VASP calculations with PBE+U give the formation energy, volume per atom and lattice parameter c of the 12 crystals of space group P321 that contain fluorine listed here. Unlike the other columns, the mean atomic mass is fixed by the formula alone.

| crystal | mean atomic mass (u) | formation energy (eV/atom) | volume per atom (Å³) | c (Å) |
|---|---|---|---|---|
| VNiAgF6 | 37 | −2.405 | 13.0 | 4.715 |
| Mn2AgF6 | 37 | −2.459 | 13.7 | 4.772 |
| MgFeCuF6 | 29 | −2.694 | 12.0 | 4.726 |
| Na2LiFe6F18 | 27 | −2.734 | 12.2 | 4.640 |
| LiGaFeF6 | 27 | −2.905 | 11.6 | 4.720 |
| NaMnInF6 | 34 | −2.942 | 14.4 | 4.984 |
| LiMnInF6 | 32 | −2.963 | 13.1 | 4.846 |
| LiMnGaF6 | 27 | −3.039 | 11.9 | 4.810 |
| LiAlNiF6 | 23 | −3.230 | 10.4 | 4.563 |
| Na6Ti2CrF18 | 23 | −3.319 | 14.5 | 5.185 |
| NaMnAlF6 | 24 | −3.411 | 12.5 | 4.889 |
| LiMnAlF6 | 23 | −3.454 | 11.3 | 4.772 |

The formation energy is highest for VNiAgF6, at −2.405 eV/atom, and lowest for LiMnAlF6, at −3.454 eV/atom. A higher formation energy tends to go with a higher mean atomic mass. Counter to this, the mean atomic mass of Na2LiFe6F18 (27 u) is lower than that of LiMnInF6 (32 u), although Na2LiFe6F18 has the higher formation energy (−2.734 eV/atom against −2.963 eV/atom).